## Survey of band gap on the k-point mesh and maximum atomic spin moment across crystals of space group C2/c

The table below gives the band gap on the k-point mesh and maximum atomic spin moment of 11 crystals of space group C2/c, calculated with r2SCAN in VASP. Prior to these calculations, all structures had been relaxed using PBE+U. A gap below 0.1 eV counts as zero. The mean atomic mass listed here requires no calculation beyond averaging the atomic masses in the formula.

| crystal | gap on the k-point mesh (eV) | max. spin moment of an atom (μB) | mean atomic mass (u) |
|---|---|---|---|
| CrAgAuO3 | 0.0 | 2.76 | 67.47 |
| Ba2MnO3 | 2.4 | 4.26 | 62.93 |
| MnCoBi2O6 | 0.7 | 3.05 | 62.78 |
| VHgF5 | 0.7 | 1.84 | 49.50 |
| BaCrInF7 | 1.3 | 3.74 | 43.71 |
| SrNi4O7 | 0.8 | 1.77 | 36.20 |
| MnZnCrO4 | 0.8 | 3.74 | 33.76 |
| ZnFeSi2O6 | 1.0 | 3.67 | 27.34 |
| CaMnSiO5 | 1.1 | 2.85 | 25.39 |
| FeSO4F | 2.0 | 4.21 | 24.41 |
| Na3FeP2O8 | 1.9 | 4.20 | 22.48 |

At 4.26 μB, the maximum atomic spin moment of Ba2MnO3 exceeds that of every other entry, and at 1.77 μB, the maximum atomic spin moment of SrNi4O7 is below all the rest. The band gap on the k-point mesh and the maximum atomic spin moment broadly rise together: entries whose band gap on the k-point mesh is larger mostly have a maximum atomic spin moment that is larger too. CaMnSiO5 and MnZnCrO4 illustrate an exception: the band gap on the k-point mesh of CaMnSiO5 (1.1 eV) is larger than that of MnZnCrO4 (0.8 eV), but the maximum atomic spin moment of CaMnSiO5 (2.85 μB) is smaller than that of MnZnCrO4 (3.74 μB).